Here are 11 point defects in crystals that contain fluorine together with their maximum atomic spin moment and gap between filled and empty levels. These values are calculated, not measured: the method is r2SCAN, and the program is VASP 6.6.1. Keep in mind that the geometries come from an earlier relaxation with PBEsol.

| crystal | crystal structure | defect | max. spin moment of an atom (μB) | gap between filled and empty levels (eV) |
|---|---|---|---|---|
| KMnF3 | cubic perovskite | Ni-doped, cell of 40 atoms | 4.56 | 1.87 |
| FeF2 | P4_2/mnm | F vacancy, cell of 23 atoms | 3.74 | 0.59 |
| Ba3CdF8 | Pm | Ba vacancy (site 1 of 3), cell of 23 atoms | 0.45 | 0.00 |
| ZnF2 | P4_2/mnm | F interstitial, cell of 25 atoms | 0.44 | 0.91 |
| Cs2PdF6 | Fm-3m | Au-doped, cell of 36 atoms | 0.43 | 0.87 |
| Mg3CdF8 | Cmmm | Mg vacancy (site 2 of 2), cell of 23 atoms | 0.38 | 0.00 |
| SrF2 | I4/mmm | La-doped, −2.25% biaxial strain in the (001) plane, cell of 24 atoms | 0.29 | 0.00 |
| SrBiTe2F | – | Te-on-Bi antisite, sheet, cell of 20 atoms | 0.26 | 0.00 |
| Ba2BrClF2 | P4mm | F vacancy, cell of 23 atoms | 0.03 | 0.84 |
| Li4NF | I4_1/a | N vacancy, cell of 23 atoms | 0.03 | 0.00 |
| BaClF | P4/nmm | Cl vacancy, cell of 23 atoms | 0.02 | 0.94 |

If we sort the crystals by gap between filled and empty levels, the maximum atomic spin moment values come out in no recognisable order.